For 8 films with (010) faces, we calculated the density of states near the Fermi level, mean nearest-neighbour distance and work function with PBE in CP2K, and the results are collected in the table below.

```
crystal          crystal structure                     film  DOS within 0.2 eV of the Fermi level (states/eV per atom)  mean nearest-neighbour distance (Å)  work function (eV)
TiIrO4(010)                   Cmmm                    9.7 Å                                                       0.51                                1.944                5.90
NbWO4(010)                    Cmmm                    3.5 Å                                                       0.56                                1.961                5.04
Ta3B4(010)                    Immm                    6.5 Å                                                       0.51                                2.023                4.74
TaNb2CN2(010)                 Immm                    8.8 Å                                                       0.45                                2.158                3.43
Ni2SiGe(010)                Pmc2_1                   17.0 Å                                                       0.44                                2.313                4.37
Ni2PtIrSi4(010)                  –  12 Å, Pt at the surface                                                       0.42                                2.342                4.70
HfTiV2S4(010)                    –  12 Å, Hf at the surface                                                       0.72                                2.372                3.58
TiAl3CuPt(010)                Amm2                    3.7 Å                                                       0.72                                2.544                3.87
```

Crystals with a larger mean nearest-neighbour distance tend to have a smaller work function. For Ni2PtIrSi4(010) and TaNb2CN2(010), the trend does not hold: the mean nearest-neighbour distance is 2.342 Å for Ni2PtIrSi4(010) and 2.158 Å for TaNb2CN2(010), whereas the work function is 4.70 eV and 3.43 eV, respectively, so the work function of Ni2PtIrSi4(010) is larger.